### Calculated formation energy and density of crystals that contain niobium

For 11 crystals that contain niobium, we calculated the formation energy and density with r2SCAN, using the unnamed code, and gathered the results in the table.

```
crystal       structure  formation energy (eV/atom)  density (g/cm³)
TaNb2WO8           Cmm2                       -2.58             8.07
NbSnPb2O6        P4/mmm                       -1.84             8.82
HfTi2TaNb2N6       Pmm2                       -1.51             9.54
Hf6NbC4N3           R3m                       -1.38            12.39
TaNbN2             P3m1                       -0.90             9.61
Hf3Nb3B4           Amm2                       -0.61            10.50
Nb3Mo3C2N4        P-3m1                       -0.49             8.36
Ti6TaNb5Al12       I4mm                       -0.40             5.31
Nb4Al3           P6/mmm                       -0.34             6.40
TaNbW2          Heusler                       -0.06            15.85
TaNb               R-3m                        0.11            12.27
```

In this table, density and formation energy show no clear connection. Although the density of Hf6NbC4N3 (12.39 g/cm³) is close to that of TaNb (12.27 g/cm³), the two differ clearly in formation energy: -1.38 eV/atom for Hf6NbC4N3, 0.11 eV/atom for TaNb.